Calculated gap between filled and empty levels and maximum atomic spin moment are given for 7 point defects in crystals that contain fluorine, using r2SCAN+rVV10 as implemented in the unnamed plane-wave code. Crystal structures were relaxed beforehand with r2SCAN.

| crystal | crystal structure | defect | gap between filled and empty levels (eV) | max. spin moment of an atom (μB) |
|---|---|---|---|---|
| ZnF2 | Pbcn | F vacancy, cell of 23 atoms | 0.00 | 0.06 |
| LaLuF6 | P2/m | Hf-doped, cell of 32 atoms | 0.47 | 0.35 |
| Cs2PtCl3F3 | Fmm2 | Cl vacancy (site 2 of 2), cell of 35 atoms | 1.73 | 0.41 |
| LiF | rock salt | F interstitial, cell of 33 atoms | 2.20 | 0.44 |
| ThNa2F6 | P-62m | Th-on-Na antisite, cell of 27 atoms | 0.91 | 0.50 |
| Cr2F5 | C2/c | Cu interstitial, cell of 29 atoms | 0.02 | 3.06 |
| MnF2 | P4_2/mnm | Bi-doped, cell of 24 atoms | 0.90 | 4.25 |

Across these crystals, maximum atomic spin moment does not follow gap between filled and empty levels in any evident way. Despite similar gaps between filled and empty levels, 0.91 eV for the Th-on-Na antisite in ThNa2F6 and 0.90 eV for Bi-doped MnF2, their maximum atomic spin moments differ clearly: 0.50 μB against 4.25 μB. We find the smallest gap between filled and empty levels for the F vacancy in ZnF2, 0.00 eV, and the largest for the F interstitial in LiF, 2.20 eV.